We calculated the Fermi velocity, density, mean nearest-neighbour distance and density of states near the Fermi level of 6 elemental crystals with PBEsol+SOC, using the unnamed plane-wave code. The results are shown in the table below.

| crystal | structure | mean Fermi velocity (×10⁵ m/s) | density (g/cm³) | mean nearest-neighbour distance (Å) | DOS within 0.2 eV of the Fermi level (states/eV per atom) |
|---|---|---|---|---|---|
| Ir | hcp | 5.012 | 22.6 | 2.71 | 1.1 |
| Sb | fcc | 13.654 | 7.7 | 3.34 | 0.7 |
| Bi | fcc | 11.387 | 11.2 | 3.52 | 0.7 |
| Mo | bcc | 8.002 | 10.4 | 2.71 | 0.6 |
| Pb | fcc | 12.876 | 11.4 | 3.49 | 0.5 |
| W | bcc | 7.832 | 19.4 | 2.73 | 0.4 |

The Fermi velocity spans a range from 5.012 ×10⁵ m/s for Ir up to 13.654 ×10⁵ m/s for Sb. These are the lowest and highest values in the table. Comparing any two crystals in the table, the one with the higher Fermi velocity will usually have the lower density. This is a general pattern rather than a rule without exceptions. One exception is given by Pb and Mo, with values of Fermi velocity of 12.876 ×10⁵ m/s and 8.002 ×10⁵ m/s and values of density of 11.4 g/cm³ and 10.4 g/cm³. Here the crystal with the higher Fermi velocity, Pb, has the higher density.